Calculated minimum direct gap, density and mean nearest-neighbour distance of crystals that contain carbon

The table below lists the minimum direct gap, density and mean nearest-neighbour distance of 9 crystals that contain carbon, calculated with vdW-DF in SIESTA. Mean atomic masses were obtained from the formulas, not from the calculations.

\begin{tabular}{lrrrrr}
\hline
crystal & structure & minimum direct gap (eV) & mean atomic mass (u) & density (g/cm³) & mean nearest-neighbour distance (Å) \\
\hline
CaZrSeC & P3m1 & 1.084 & 55.57 & 3.38 & 2.30 \\
ZrCO4 & I4\_1/amd & 4.051 & 27.87 & 4.66 & 1.55 \\
Zr2CN4 & P-3m1 & 2.311 & 35.78 & 4.53 & 1.76 \\
SiC & P6\_3mc & 3.581 & 20.05 & 3.08 & 1.91 \\
ZrCdSeC & P3m1 & 1.131 & 73.65 & 4.99 & 2.26 \\
Ti2CN4 & P-3m1 & 1.401 & 23.40 & 3.52 & 1.67 \\
Al4C3 & R-3m & 2.222 & 20.57 & 2.85 & 1.99 \\
Mg2C3 & Pnnm & 2.618 & 16.93 & 2.12 & 1.71 \\
Hf2CN4 & P-3m1 & 2.755 & 60.72 & 7.87 & 1.75 \\
\hline
\end{tabular}

- The density ranges from 2.12 g/cm³ for Mg2C3 to 7.87 g/cm³ for Hf2CN4.
- In general, a higher mean atomic mass goes with a higher density in this table, though not in every case.
- One case against the tendency: CaZrSeC, with a higher mean atomic mass than ZrCO4 (55.57 u against 27.87 u), has a density of 3.38 g/cm³, which is lower than the 4.66 g/cm³ of ZrCO4.
- Why is CaZrSeC less dense than ZrCO4 despite heavier atoms? Each atom of CaZrSeC takes up 27.33 Å³, against 9.93 Å³ in ZrCO4, and that accounts for the difference.